Log entry, films that contain tellurium: minimum direct gap and electron affinity

We ran PBE calculations in GPAW on 14 films that contain tellurium and collected their minimum direct gap and electron affinity in the table below. We did not relax the structures again here. They come from an earlier relaxation with PBEsol.

```
crystal	crystal structure	film	minimum direct gap (eV)	electron affinity (eV)
RbAuTe(001)	Pmma	7.2 Å	1.9	1.696
NaInTe2(101)	I4/mcm	5.4 Å	1.5	3.024
MgZn2Te3(11-20)	P3m1	8.7 Å	2.1	3.296
Mg2Zn2Te3S(010)	Cm	10.6 Å	2.1	3.388
Mg2Zn2TeSe3(11-20)	–	8 Å, Te at the surface	2.4	3.510
ZnTe(10-10)	P6_422	6.2 Å	1.5	3.645
SnPbTeSe(11-20)	R3m	8.8 Å	0.8	3.811
HgZnTe2(11-20)	R3m	6.7 Å	1.2	3.811
Ge2SnTe2Se(11-20)	P3m1	8.4 Å	0.8	3.839
HgCdTe2(11-20)	P3m1	9.2 Å	1.3	3.863
Cd2HgTe2Se(11-20)	P3m1	9.0 Å	1.1	4.053
HgTe(110)	zinc blende	11.5 Å	0.5	4.340
CdHgTeS(11-20)	P3m1	8.7 Å	1.1	4.346
In2TeS(100)	Pmn2_1	8.4 Å	1.2	4.371
```

There is a rough trend in the table: a larger electron affinity mostly comes with a smaller minimum direct gap. Take In2TeS(100) (electron affinity 4.371 eV, minimum direct gap 1.2 eV) and SnPbTeSe(11-20) (electron affinity 3.811 eV, minimum direct gap 0.8 eV). The first has the larger electron affinity, but its minimum direct gap is larger, which goes against the trend. Split the table in two: the 5 crystals that contain mercury average 4.083 eV in electron affinity, and the rest average 3.398 eV. Of all the entries, In2TeS(100) has the largest electron affinity, at 4.371 eV, and RbAuTe(001) has the smallest, at 1.696 eV.